I calculated the outward shift of the neighbours, maximum shift of a host atom and defect formation energy of 9 carbon vacancies with PET-OMat-S, using UPET, and the values are collected in the table below.

\begin{tabular}{lrrrrr}
\hline
crystal & crystal structure & defect & mean outward shift of neighbours (Å) & max. shift of a host atom (Å) & defect formation energy (eV) \\
\hline
Ga13C2 & R-3m & C vacancy, cell of 29 atoms & -0.26 & 0.293 & 0.927 \\
Si2GeC & Cm & C vacancy, +2\% biaxial strain in the (10-10) plane, cell of 31 atoms & -0.25 & 1.627 & -2.108 \\
Si3GeSnC3 & P3m1 & C vacancy (next to 1 Si), cell of 31 atoms & -0.22 & 0.223 & -0.442 \\
TaMo2Si2C5 & P3m1 & C vacancy (site 2 of 5), cell of 39 atoms & -0.04 & 0.420 & 0.511 \\
Ti3WC2 & Ima2 & C vacancy (next to 4 Ti and 2 W), cell of 23 atoms & 0.00 & 0.058 & 2.487 \\
HfWCN & P3m1 & C vacancy, cell of 35 atoms & 0.02 & 0.030 & 2.689 \\
ZrSiC2 & Pmc2\_1 & C vacancy (4-fold site), cell of 31 atoms & 0.03 & 0.107 & 0.481 \\
TaNbC & P2/m & C vacancy (next to 3 Nb and 3 Ta), cell of 23 atoms & 0.04 & 0.100 & 2.704 \\
Zr4WC5 & R-3m & C vacancy (site 2 of 3), cell of 29 atoms & 0.10 & 0.098 & 1.121 \\
\hline
\end{tabular}

As far as I can see, defect formation energy tends to drop as maximum shift of a host atom rises in this set. An exception I noticed is the C vacancy in Ga13C2: its maximum shift of a host atom of 0.293 Å is above the 0.107 Å of the C vacancy in ZrSiC2, but its defect formation energy, 0.927 eV, is higher than the 0.481 eV I get for the C vacancy in ZrSiC2.

The C vacancy in TaMo2Si2C5 is another exception: its maximum shift of a host atom is larger than that of the C vacancy in Si3GeSnC3 (0.420 Å against 0.223 Å), yet its defect formation energy is higher (0.511 eV against -0.442 eV). Among the 4 crystals that contain silicon, the mean defect formation energy is -0.390 eV, compared with 1.986 eV for the remaining ones. All defects here are neutral. I computed their energies with atoms exchanged with the pure elements.